The densities of states near the Fermi level of crystals that contain phosphorus

Below, the densities of states near the Fermi level of 7 crystals that contain phosphorus are shown. These values were obtained from rSCAN calculations in GPAW. For the structures, an earlier relaxation with rev-vdW-DF2 was used. The mean atomic mass was not calculated here. It is given by the chemical formula alone.

```
crystal,structure,DOS within 0.2 eV of the Fermi level (states/eV per atom),mean atomic mass (u)
GaBPN,P-6m2,0.2,31.4
Ga4P,P-43m,0.3,62.0
AlBPN,P-6m2,0.5,20.7
InBPN,P-6m2,0.8,42.7
NbPI,P-6m2,0.9,83.6
WMoP2Br2,P-6m2,1.0,83.6
RuWP2Br2,P-6m2,1.1,84.4
```

When the crystals are compared, a higher density of states near the Fermi level is usually matched by a higher mean atomic mass. Against this tendency, the mean atomic mass of AlBPN (20.7 u) is lower than that of GaBPN (31.4 u), although AlBPN has a higher density of states near the Fermi level (0.5 states/eV per atom against 0.2 states/eV per atom). No steady rise or fall in density of states near the Fermi level is found down the group: AlBPN 0.5 states/eV per atom, GaBPN 0.2 states/eV per atom, InBPN 0.8 states/eV per atom. Only one element is changed.